The table lists the elastic constant C33, density and shear modulus of 13 crystals of space group P4/mmm. I calculated all values with PET-MAD-S 1.6 in UPET.

\begin{tabular}{lrrr}
\hline
crystal & C33 (GPa) & density (g/cm³) & shear modulus (GPa) \\
\hline
HfWC2 & 657 & 14.39 & 151.81 \\
TiNbCN & 587 & 6.59 & 163.01 \\
Ta3Nb & 155 & 14.50 & 29.40 \\
TiNbAl5Cu & 211 & 4.59 & 86.34 \\
RbBr2F & 95 & 3.66 & 5.69 \\
TaNbS2F4 & 344 & 4.42 & 42.45 \\
Ta3NbC4 & 594 & 12.73 & 135.32 \\
NaSc2AgSe4 & 212 & 5.17 & 44.81 \\
CsGeI2F & 73 & 4.78 & 14.53 \\
NbAl6W & 303 & 5.97 & 87.38 \\
YGaN2 & 346 & 6.17 & 119.39 \\
Cs3K2Cl5 & 45 & 3.40 & 8.59 \\
TaNbGe2 & 382 & 9.77 & 52.85 \\
\hline
\end{tabular}

At the top of the density range is Ta3Nb with 14.50 g/cm³, and at the bottom is Cs3K2Cl5 with 3.40 g/cm³. The elastic constant C33 and the density tend to move together in this set: crystals with a higher elastic constant C33 usually have a higher density. Against this trend, YGaN2 has a density of 6.17 g/cm³, which is lower than the 14.50 g/cm³ of Ta3Nb, although its elastic constant C33 of 346 GPa is higher than the 155 GPa of Ta3Nb. Although TiNbCN and Ta3NbC4 match closely in elastic constant C33 (587 GPa against 594 GPa), their density is clearly different (6.59 g/cm³ against 12.73 g/cm³).